## Calculated substitution energy and density of states near the Fermi level of aluminium-doped crystals

The substitution energy and density of states near the Fermi level below were calculated for 16 aluminium-doped crystals with r2SCAN, using GPAW 26.7.0.

| crystal | crystal structure | defect | substitution energy (eV) | DOS within 0.4 eV of the Fermi level (states/eV per atom) |
|---|---|---|---|---|
| WSi2 | I4/mmm | Al-doped, cell of 27 atoms | 3.40 | 0.2 |
| HfVSi | P4/nmm | Al-doped, cell of 24 atoms | 1.67 | 0.5 |
| Si3Ge3C2 | P3m1 | Al-doped, cell of 32 atoms | 0.46 | 0.1 |
| Ge2Sn | P3m1 | Al-doped, cell of 24 atoms | 0.45 | 0.1 |
| MoSiC2 | P3m1 | Al-doped, cell of 32 atoms | 0.43 | 0.4 |
| SiSn2 | Imma | Al-doped, cell of 30 atoms | 0.12 | 0.1 |
| MoSi2 | I4/mmm | Al-doped, cell of 27 atoms | 0.11 | 0.2 |
| Si4GeC | P3m1 | Al-doped, cell of 24 atoms | 0.07 | 0.1 |
| SiGe3Sn2 | P3m1 | Al-doped, cell of 24 atoms | -0.05 | 0.1 |
| Ti4Co7Ge6 | Im-3m | Al-doped, cell of 34 atoms | -0.05 | 0.7 |
| HfSi2 | Cmcm | Al-doped, cell of 30 atoms | -0.10 | 0.2 |
| SrAuSi3 | I4mm | Al-doped, cell of 25 atoms | -0.13 | 0.3 |
| SiGe2C | P-4m2 | Al-doped, cell of 32 atoms | -0.54 | 0.1 |
| Nb | bcc | Al-doped, cell of 32 atoms | -0.87 | 1.3 |
| Nb2Cd3P4 | P-43m | Al-doped, cell of 36 atoms | -0.95 | 0.5 |
| Si3C | R3m | Al-doped, cell of 28 atoms | -1.51 | 0.1 |

Here density of states near the Fermi level says little about substitution energy. The highest substitution energy belongs to Al-doped WSi2 (3.40 eV), the lowest to Al-doped Si3C (-1.51 eV).

Neutral defects only. The energies assume atoms are exchanged with the pure elements.